**Worked example: minimum direct gap and electron affinity of films that contain potassium**

We look at 9 films that contain potassium. The table gives their minimum direct gap and electron affinity. The values were calculated in GPAW 26.7.0 with HSE06@PBE. Structure relaxation was done earlier, with PBEsol.

| crystal | crystal structure | film | minimum direct gap (eV) | electron affinity (eV) |
|---|---|---|---|---|
| KNaSe(110) | half-Heusler | 7.7 Å | 2.7 | 2.01 |
| K2GeF6(10-10) | P-3m1 | 14.6 Å | 8.3 | 0.89 |
| K4PdPt(11-20) | R-3m | 8.0 Å | 1.1 | 2.25 |
| K3Sb(0001) | P6_3/mmc | 16.0 Å | 1.0 | 1.72 |
| K2BrCl(11-20) | R-3m | 4.5 Å | 5.4 | 1.38 |
| RbK5Cl6(010) | C2/m | 13.4 Å | 5.7 | 1.22 |
| K2Be2AsP(11-20) | P-6m2 | 7.6 Å | 2.3 | 1.83 |
| KTlBr2(11-20) | P-3m1 | 9.0 Å | 4.1 | 2.09 |
| RbK2Cl3(110) | I4/mmm | 9.5 Å | 6.1 | 1.00 |

Sort the crystals by minimum direct gap. The electron affinity then mostly falls. So a larger minimum direct gap tends to mean a smaller electron affinity. KTlBr2(11-20) has a larger minimum direct gap than K3Sb(0001) (4.1 eV against 1.0 eV). Yet its electron affinity is larger: 2.09 eV against 1.72 eV. On average, the electron affinity is 1.20 eV for the crystals that contain chlorine, of which there are 3. It is 1.80 eV for the rest.